Calculations with LDA (VWN) in FLEUR gave the densities of states near the Fermi level of 11 crystals of space group P4/mmm, which are listed here. All structures were relaxed with PBE before these calculations. The mean atomic mass in the table is taken from the chemical formula, not from the calculations. The results do not indicate which of these crystals can actually be made. Some of them have so far only been proposed on paper.

```json
[
  {"crystal": "Sr2TiRuO6", "mean atomic mass (u)": 42.0, "DOS within 0.2 eV of the Fermi level (states/eV per atom)": 0.379},
  {"crystal": "Al4AgPd", "mean atomic mass (u)": 53.7, "DOS within 0.2 eV of the Fermi level (states/eV per atom)": 0.331},
  {"crystal": "Al2CoRh", "mean atomic mass (u)": 54.0, "DOS within 0.2 eV of the Fermi level (states/eV per atom)": 0.419},
  {"crystal": "Ca2CdSnS4", "mean atomic mass (u)": 54.9, "DOS within 0.2 eV of the Fermi level (states/eV per atom)": 0.091},
  {"crystal": "AlInNi2", "mean atomic mass (u)": 64.8, "DOS within 0.2 eV of the Fermi level (states/eV per atom)": 0.445},
  {"crystal": "Al4PdIr", "mean atomic mass (u)": 67.8, "DOS within 0.2 eV of the Fermi level (states/eV per atom)": 0.435},
  {"crystal": "Cu2PbPN", "mean atomic mass (u)": 75.9, "DOS within 0.2 eV of the Fermi level (states/eV per atom)": 0.660},
  {"crystal": "RuMo", "mean atomic mass (u)": 98.5, "DOS within 0.2 eV of the Fermi level (states/eV per atom)": 1.084},
  {"crystal": "TiW", "mean atomic mass (u)": 115.9, "DOS within 0.2 eV of the Fermi level (states/eV per atom)": 1.336},
  {"crystal": "MnIr", "mean atomic mass (u)": 123.6, "DOS within 0.2 eV of the Fermi level (states/eV per atom)": 1.080},
  {"crystal": "RuW", "mean atomic mass (u)": 142.5, "DOS within 0.2 eV of the Fermi level (states/eV per atom)": 0.991}
]
```

The density of states near the Fermi level is mostly higher where the mean atomic mass is higher, though not in every case. Ca2CdSnS4 and Sr2TiRuO6 run against this tendency: Ca2CdSnS4 has the higher mean atomic mass (54.9 u against 42.0 u), yet its density of states near the Fermi level is lower (0.091 states/eV per atom against 0.379 states/eV per atom).